**Calculated maximum atomic spin moment and distance to the site's neighbours of point defects in crystals that contain silicon**

I calculated the maximum atomic spin moment and distance to the site's neighbours of 10 point defects in crystals that contain silicon with PBE, running VASP 6.6.1, and set out the values in the table below.

| crystal | crystal structure | defect | max. spin moment of an atom (μB) | mean distance to neighbours (Å) |
|---|---|---|---|---|
| MgZnSi2O6 | R3 | 25% Ga | 0.12 | 1.9709 |
| V6GaSi | Pm-3 | As-doped, cell of 32 atoms | 0.14 | 2.6692 |
| Si3GeSn2N8 | C2 | In-doped, cell of 28 atoms | 0.18 | 2.1165 |
| SiO2 | P3_121 | 11.1% B | 0.22 | 1.4709 |
| Sc2Si2O7 | C2/m | Al-doped, cell of 33 atoms | 0.32 | 1.7766 |
| Si4GeSnN8 | Pm | C-doped, cell of 28 atoms | 0.36 | 1.8445 |
| Ge2SiN4 | P2_1/m | C-doped, cell of 28 atoms | 0.37 | 1.8789 |
| SiGeO4 | C222_1 | 12.5% N | 0.56 | 1.7826 |
| Ti3TaSi8 | C222 | Mn-doped, cell of 24 atoms | 1.00 | 2.6221 |
| Si2Ge3Sn | P3m1 | V-doped, cell of 24 atoms | 1.42 | 2.4519 |

Between distance to the site's neighbours and maximum atomic spin moment the table shows no evident connection. Although the distance to the site's neighbours of As-doped V6GaSi (2.6692 Å) is close to that of Mn-doped Ti3TaSi8 (2.6221 Å), their maximum atomic spin moments differ markedly, at 0.14 μB and 1.00 μB.